Computed density, volume per atom and band gap of selected crystals that contain scandium

Using PBEsol in VASP, I worked out the density, volume per atom and band gap for 14 crystals that contain scandium, and these calculated values make up the table below. The column for mean atomic mass follows from the formula alone and did not need any calculation.

| crystal | structure | density (g/cm³) | mean atomic mass (u) | volume per atom (Å³) | band gap (eV) |
|---|---|---|---|---|---|
| ScHfGa4 | Pmma | 8.26 | 83.72 | 16.826 | 0.00 |
| ScTaSbP | P-6m2 | 8.17 | 94.66 | 19.235 | 0.00 |
| ScTaO4 | P-1 | 7.42 | 48.32 | 10.819 | 3.38 |
| Sc2GaBiN4 | C2/m | 7.21 | 53.08 | 12.220 | 1.12 |
| BaSrScTaO6 | P4/nmm | 6.72 | 54.69 | 13.523 | 3.06 |
| ScAgSe2 | P-3m1 | 6.20 | 77.69 | 20.809 | 0.39 |
| ScNbI2N2 | P-6m2 | 6.02 | 69.95 | 19.284 | 0.00 |
| BaSc2SnO6 | P4/mmm | 5.44 | 44.19 | 13.485 | 0.00 |
| Sc2Ga3InN6 | R3 | 5.30 | 41.50 | 12.993 | 1.90 |
| LaSc6AlN8 | C2/m | 4.83 | 34.23 | 11.766 | 0.00 |
| Sc3AlGaN5 | I4mm | 4.81 | 30.16 | 10.413 | 0.22 |
| Y3ScO6 | P-3m1 | 4.71 | 40.77 | 14.386 | 3.28 |
| ScAlGa2N4 | P-4m2 | 4.69 | 33.43 | 11.825 | 2.23 |
| Sc3InB2N6 | C2 | 3.96 | 29.61 | 12.419 | 0.68 |

Crystals whose mean atomic mass is higher mostly turn out to have a higher density as well. ScAgSe2 goes against this. Its mean atomic mass is higher than that of ScTaO4 (77.69 u against 48.32 u), yet its density is lower (6.20 g/cm³ against 7.42 g/cm³). Although the atoms of ScAgSe2 are heavier, it is the less dense of the two because they take up more room, with a volume per atom of 20.809 Å³ compared with 10.819 Å³ for ScTaO4. Density is the mean atomic mass divided by the volume per atom, so this fully accounts for the difference. The density ranges from 3.96 g/cm³ for Sc3InB2N6 up to 8.26 g/cm³ for ScHfGa4.